### Band gap and formation energy of crystals that contain lanthanum

The band gap and formation energy shown below for 15 crystals that contain lanthanum were calculated with PBE, with every run done in VASP 6.6.1.

| crystal | band gap (eV) | formation energy (eV/atom) |
|---|---|---|
| La12Mg2InPb (P1) | 0.00 | -0.158 |
| La3Tl (Cu3Au type) | 0.00 | -0.242 |
| LaCrSb3 (Pbcm) | 0.00 | -0.500 |
| LaScH4 (R-3m) | 0.00 | -0.567 |
| LaCoNiGe2 (P4/mmm) | 0.00 | -0.638 |
| LaLuIr6B4 (P6/mmm) | 0.00 | -0.646 |
| La2AlFeS6 (P4/mmm) | 0.00 | -1.197 |
| LaNbSn2O6 (P4/mmm) | 0.00 | -1.803 |
| LaYBr3Cl3 (P3) | 3.40 | -2.176 |
| La2ZnNiO6 (R-3) | 0.98 | -2.268 |
| SrLaGaO4 (I4mm) | 3.36 | -2.716 |
| LiLaHf3PbO9 (P3m1) | 3.55 | -3.015 |
| LaTaO4 (I-4m2) | 2.29 | -3.153 |
| CaLiLaHf3O9 (P3m1) | 3.49 | -3.254 |
| LaYSc2O6 (R32) | 3.94 | -3.487 |

The highest formation energy in the table, -0.158 eV/atom, is found for La12Mg2InPb. At the other end, LaYSc2O6 has the lowest formation energy, -3.487 eV/atom. There is a general trend for the band gap to fall as the formation energy rises, although it does not hold for every crystal.

The trend has exceptions. LaYBr3Cl3 has a higher formation energy than LaTaO4 (-2.176 eV/atom against -3.153 eV/atom), yet its band gap, 3.40 eV, is larger than that of LaTaO4, 2.29 eV. If we split the table into crystals that contain oxygen and those that do not, the 7 in the first group have a mean formation energy of -2.814 eV/atom and the rest a mean of -0.766 eV/atom.